In this section we compare 9 point defects in crystals that contain indium. With PBEsol in VASP, we calculate their defect formation energy, maximum shift of a host atom and gap between filled and empty levels, which the table lists.

| crystal | crystal structure | defect | defect formation energy (eV) | max. shift of a host atom (Å) | gap between filled and empty levels (eV) |
|---|---|---|---|---|---|
| AlGa6InN8 | P-42m | N vacancy (next to 1 Al and 3 Ga), cell of 31 atoms | 4.098 | 0.0 | 0.00 |
| AlGa2In3P6 | P3m1 | Ga interstitial, cell of 37 atoms | 2.720 | 0.1 | 0.00 |
| Ga2InP3 | I-4m2 | P-on-Ga antisite, cell of 30 atoms | 2.624 | 0.1 | 0.34 |
| Al3Ga2InP6 | Cm | In-on-Ga antisite (site 2 of 2), cell of 36 atoms | 0.523 | 0.2 | 1.36 |
| GaInO3 | R-3 | In-on-Ga antisite, cell of 40 atoms | 1.030 | 0.2 | 1.68 |
| Y4AlInN6 | P3m1 | In-on-Y antisite (site 4 of 4), cell of 36 atoms | 3.909 | 0.2 | 1.05 |
| InAlN2 | P3m1 | Al-on-In antisite, cell of 36 atoms | −3.237 | 0.2 | 1.10 |
| In2O3 | R-3c | In vacancy, cell of 29 atoms | 4.786 | 0.2 | 0.00 |
| Al2Ga3InP3N3 | P31m | P vacancy (next to 1 Al and 3 Ga), cell of 35 atoms | 1.274 | 0.4 | 0.00 |

Crystals with a higher defect formation energy tend to have a smaller gap between filled and empty levels. Compared with the P vacancy in Al2Ga3InP3N3, the In-on-Y antisite in Y4AlInN6 goes against the trend. It has a higher defect formation energy, 3.909 eV instead of 1.274 eV, and still its gap between filled and empty levels of 1.05 eV is larger than the 0.00 eV of the P vacancy in Al2Ga3InP3N3. The defects are neutral, and their energies are for atoms exchanged with the pure elements.